The table lists the band gaps of 7 crystals of space group Cmc2_1, calculated with revPBE in SIESTA. All calculations use structures relaxed earlier with PBEsol. Unlike the other columns, the mean atomic mass follows directly from the formula.

\begin{tabular}{lrr}
\hline
crystal & mean atomic mass (u) & band gap (eV) \\
\hline
AlGa2P3 & 43.2 & 1.701 \\
Si2As2O & 44.4 & 1.149 \\
Si2N2O & 20.0 & 5.409 \\
WP2 & 81.9 & 0.000 \\
Si2P2O & 26.8 & 1.374 \\
Ba2CdAs2 & 107.4 & 0.640 \\
Ba2CaAs2 & 92.9 & 1.067 \\
\hline
\end{tabular}

Crystals with a higher mean atomic mass mostly have a smaller band gap. AlGa2P3 runs against this: its mean atomic mass is higher than that of Si2P2O (43.2 u against 26.8 u), but its band gap is larger (1.701 eV against 1.374 eV). The band gap averages 2.644 eV over the 3 crystals that contain oxygen and 0.852 eV over all others. The band gap decreases at every step of the series Si2N2O 5.409 eV, Si2P2O 1.374 eV, Si2As2O 1.149 eV, where one element moves down a group.